**Computed Poisson's ratio, band gap and formation energy for a set of crystals that contain arsenic**

Below we give the Poisson's ratio, band gap and formation energy for 10 crystals that contain arsenic, as calculated with PBEsol in the unnamed plane-wave code.

```
crystal      structure  Poisson's ratio  band gap (eV)  formation energy (eV/atom)
Ba2Mn2As2O    P6_3/mmc            0.257           0.00                      -1.008
In5AsP3N           R3m            0.317           0.00                      -0.045
In5AsP3N          Imm2            0.310           0.00                      -0.077
YSc2InAs4       I4/mmm            0.284           0.00                      -0.996
AlIn5Sb3As3       P3m1            0.297           0.00                      -0.123
Ga6SbAs5          P3m1            0.252           0.00                      -0.263
Al3InSb3As          Pm            0.278           0.20                      -0.141
Al6SbAs4P           Cm            0.277           1.36                      -0.386
ZnAl4As4Se         R3m            0.275           1.37                      -0.481
RbKAs2F12          P-1            0.274           5.34                      -2.466
```

The formation energy and the Poisson's ratio follow a common trend: where the formation energy is higher, the Poisson's ratio is usually higher too. Ga6SbAs5 and YSc2InAs4 illustrate a departure: the formation energy is -0.263 eV/atom for Ga6SbAs5 and -0.996 eV/atom for YSc2InAs4, but the Poisson's ratio of Ga6SbAs5 (0.252) is lower than that of YSc2InAs4 (0.284).